Here are 18 crystals that contain oxygen. The columns show band gaps. These are calculated values. The method is B3LYP, and the program is VASP 6.6.1. Before these calculations, the structures were relaxed. The method for that step was PBE. The atomic mass column needs no calculation. The formula fixes it.

```
crystal           structure  mean atomic mass (u)  band gap (eV)
Ba2TiSnO6            P4/mmm                  53.7            4.0
Na2TeO                 P31m                  47.4            1.6
ZrTi3O8                  P1                  30.2            4.4
ZrHfPb2O6            P4/mmm                  78.0            4.0
ZnCd3O4               P-43m                  58.3            1.5
FePO4                P3_121                  25.1            3.9
SiO2                  Fd-3m                  20.0            7.3
Li2TaNbO6                C2                  38.4            5.7
Bi2SeO2              I4/mmm                 105.8            1.5
K2TaNbO6              Fm-3m                  44.8            3.4
La2LuYO6                 Pm                  63.8            5.9
AlFeN2O8                 C2                  19.9            3.3
LiAsO3                  R-3                  26.0            5.4
ZrHfO4                P-4m2                  55.6            6.2
HfPbO3     cubic perovskite                  86.7            4.0
ZrTiO4               P2_1/m                  33.8            4.6
Li3CuO3            P4_2/mnm                  18.9            3.1
CeSO           half-Heusler                  62.7            2.5
```

SiO2 and AlFeN2O8 have nearly the same mean atomic mass: 20.0 u and 19.9 u. Their band gap differs clearly: 7.3 eV and 3.3 eV. There is no clear trend between the mean atomic mass and the band gap. High and low values are mixed.